The band gap and effective hole mass given here for 11 sheets that contain oxygen were calculated, with PBE+D3(BJ) as the method and VASP 6.6.1 as the code.

```json
[
  {"crystal": "Bi2S2O", "form": "single layer", "band gap (eV)": 1.0, "hole mass (mₑ)": 0.1},
  {"crystal": "PtO2", "form": "4 layers", "band gap (eV)": 1.4, "hole mass (mₑ)": 1.8},
  {"crystal": "LiIO4", "form": "2 layers", "band gap (eV)": 2.0, "hole mass (mₑ)": 2.2},
  {"crystal": "TeO2", "form": "2 layers", "band gap (eV)": 2.3, "hole mass (mₑ)": 0.6},
  {"crystal": "Ta2BiPS4O4", "form": "single layer", "band gap (eV)": 2.4, "hole mass (mₑ)": 2.6},
  {"crystal": "PbO", "form": "2 layers", "band gap (eV)": 2.4, "hole mass (mₑ)": 2.0},
  {"crystal": "MgCdH4O4", "form": "2 layers", "band gap (eV)": 2.5, "hole mass (mₑ)": 1.1},
  {"crystal": "Mg4H2O5", "form": "single layer", "band gap (eV)": 2.6, "hole mass (mₑ)": 0.8},
  {"crystal": "ZnSn7O8", "form": "single layer", "band gap (eV)": 2.7, "hole mass (mₑ)": 5.3},
  {"crystal": "MgH2O2", "form": "3 layers", "band gap (eV)": 3.4, "hole mass (mₑ)": 1.0},
  {"crystal": "SrH4O3", "form": "single layer", "band gap (eV)": 4.4, "hole mass (mₑ)": 1.3}
]
```

The effective hole mass ranges from 0.1 mₑ for Bi2S2O to 5.3 mₑ for ZnSn7O8. In this table, the effective hole mass and the band gap show no clear relation.